**A survey of crystals that contain carbon: computed volume per atom and formation energy**

Gathered in the table are 20 crystals that contain carbon, together with their volume per atom and formation energy as calculated with UPET 0.3.1 using PET-OMAD-S. The mean atomic mass given in the table is not a calculated result but follows directly from the chemical formula.

```
crystal            volume per atom (Å³)  mean atomic mass (u)  formation energy (eV/atom)
SiSn2C (P3m1)                      19.3                    69                       0.517
Si6GeSn4C (P-4m2)                  22.4                    61                       0.341
TaSi3SnC3 (Pmm2)                   14.4                    52                       0.295
SiGe10Sn4C (Pm)                    23.5                    78                       0.221
NbSiC2 (P6_3mc)                    12.2                    36                       0.116
Si5C (Imm2)                        16.2                    25                       0.100
GeSiC2 (P3m1)                      11.1                    31                       0.067
RbTi2PC (P4mm)                     22.6                    45                      -0.420
Nb2SiC (Pmmn)                      13.9                    56                      -0.425
KCSN (Pbcm)                        20.5                    24                      -0.426
Nb2AlC (R-3m)                      14.5                    56                      -0.519
Zr4P4C (I4/mmm)                    23.6                    56                      -0.568
Nb2GaC (P6_3/mmc)                  14.2                    67                      -0.606
Ta2NbC3 (Immm)                     11.0                    82                      -0.673
TiTa2VC4 (C2/m)                    10.1                    64                      -0.725
Nb8C3N3 (C222)                     12.0                    59                      -0.914
Ti3Mo5CN7 (Cm)                      9.8                    46                      -0.953
Ti2MoCN2 (P3m1)                     9.6                    39                      -1.216
Hf2Nb3CN4 (Immm)                   11.0                    70                      -1.356
Hf3CN2 (P-3m1)                     11.7                    96                      -1.688
```

On the whole, the formation energy and the volume per atom rise together: where the formation energy is higher, the volume per atom is usually larger too. One departure from the trend concerns TaSi3SnC3 and Zr4P4C. Although the formation energy of TaSi3SnC3 is higher, at 0.295 eV/atom compared with -0.568 eV/atom, its volume per atom is smaller, 14.4 Å³ against 23.6 Å³.